A table of transverse speed of sound, density and Young's modulus for crystals that contain selenium

I calculated the transverse speed of sound, density and Young's modulus of 12 crystals that contain selenium with MACE-MPA-0, using MACE 0.3.16, and collect the results in the table below. The mean atomic mass is listed for reference. It was not computed. It is fixed by the formula. A word of caution. These calculations do not show whether a crystal can be made. Some of the crystals here exist only on paper.

| crystal | transverse speed of sound (km/s) | density (g/cm³) | mean atomic mass (u) | Young's modulus (GPa) |
|---|---|---|---|---|
| Na10In2Se7S (Pm) | 1.70 | 3.2 | 52.2 | 25 |
| NbAg3Te3Se (Ima2) | 1.38 | 5.5 | 109.8 | 27 |
| Cd2TeSe (P-4m2) | 1.54 | 5.4 | 107.8 | 34 |
| Hg2TeSe (P3m1) | 1.33 | 7.4 | 151.9 | 35 |
| Mg3Te2Se (Imm2) | 1.99 | 3.6 | 67.8 | 38 |
| Mg6TeSe3S2 (Pm) | 2.40 | 2.9 | 47.9 | 46 |
| PdSeS (P2_13) | 1.88 | 6.3 | 72.5 | 60 |
| Pb4SeS3 (Pm-3m) | 1.79 | 7.4 | 125.5 | 61 |
| Zn4Te2SeS (P2/m) | 2.07 | 6.3 | 78.5 | 70 |
| Zn2TeSe (R-3m) | 2.07 | 6.5 | 84.3 | 72 |
| MgZnSe2 (R-3m) | 2.47 | 5.1 | 61.9 | 81 |
| WSeO6 (Fm-3m) | 4.44 | 5.8 | 44.9 | 282 |

Now compare transverse speed of sound and Young's modulus. Crystals with a higher transverse speed of sound mostly have a higher Young's modulus as well. This is a tendency, not a strict rule. Here is a case that breaks the rule. Na10In2Se7S has a transverse speed of sound of 1.70 km/s, Hg2TeSe one of 1.33 km/s. So the transverse speed of sound is higher for Na10In2Se7S. Its Young's modulus is 25 GPa, though, and that is lower than 35 GPa for Hg2TeSe.